I calculated the effective hole mass and minimum direct gap of 11 crystals that contain aluminium with LAK in VASP and list the results in the table below. The structures used here had been relaxed beforehand with r2SCAN, a different method. Unlike the other columns, the mean atomic mass requires no calculation and is derived from the formula alone.

| crystal | structure | mean atomic mass (u) | hole mass (mₑ) | minimum direct gap (eV) |
|---|---|---|---|---|
| AlGa3InSb5 | R3m | 96.0 | 0.11 | 0.449 |
| Al3Ga2As4P | Imm2 | 55.1 | 0.26 | 2.032 |
| AlGa4P5 | R3m | 46.1 | 0.28 | 2.629 |
| AlGa3InP5 | R3m | 50.6 | 0.37 | 2.029 |
| Sc4AlN5 | Immm | 27.7 | 0.40 | 1.395 |
| AlAgSeS | R3m | 61.5 | 0.54 | 0.390 |
| Sc2AlGa2N5 | R3m | 32.6 | 0.78 | 2.822 |
| ZrAl2PbO6 | I-42m | 44.8 | 0.80 | 3.190 |
| SrTiAl2O6 | I-42m | 28.5 | 1.08 | 2.042 |
| YScAl2O6 | P2_1/c | 28.4 | 1.29 | 4.052 |
| LaYAl2O6 | P2_1/c | 37.8 | 1.61 | 4.159 |

Crystals with a larger effective hole mass tend to have a larger minimum direct gap as well. An exception is found for AlAgSeS and Al3Ga2As4P: the effective hole mass of AlAgSeS is larger (0.54 mₑ against 0.26 mₑ), yet its minimum direct gap is smaller (0.390 eV against 2.032 eV). Likewise, the effective hole mass of Sc4AlN5 (0.40 mₑ) is larger than that of AlGa4P5 (0.28 mₑ), while the minimum direct gap of Sc4AlN5 (1.395 eV) is smaller than that of AlGa4P5 (2.629 eV).